For 10 crystals of space group P-3m1, the density, minimum direct gap and mean nearest-neighbour distance were calculated with rev-vdW-DF2 using VASP, and the results are collected below.

| crystal | density (g/cm³) | minimum direct gap (eV) | mean nearest-neighbour distance (Å) |
|---|---|---|---|
| WMoO4 | 8.3 | 1.2 | 2.0436 |
| HfSn2Se6 | 6.3 | 0.8 | 2.7185 |
| Ge2P2Te5 | 5.9 | 0.2 | 2.8657 |
| GeSnO4 | 5.7 | 1.9 | 2.0346 |
| HfTiS4 | 4.8 | 0.4 | 2.4855 |
| BSbN2 | 4.7 | 2.2 | 1.8434 |
| Sb2S3 | 4.5 | 0.4 | 2.7220 |
| Sc2Ge2S5 | 3.5 | 0.9 | 2.5981 |
| Mg2H2O3 | 2.7 | 3.9 | 1.4516 |
| Si3H | 2.0 | 1.4 | 1.9312 |

The minimum direct gap ranges from 0.2 eV for Ge2P2Te5 up to 3.9 eV for Mg2H2O3. The mean nearest-neighbour distance mostly falls as the minimum direct gap rises. HfSn2Se6 does not fit this tendency. Its minimum direct gap is larger than that of HfTiS4 (0.8 eV against 0.4 eV), yet its mean nearest-neighbour distance is larger (2.7185 Å against 2.4855 Å). Averaged over the 3 crystals that contain oxygen, the minimum direct gap is 2.3 eV. For the rest it is 0.9 eV.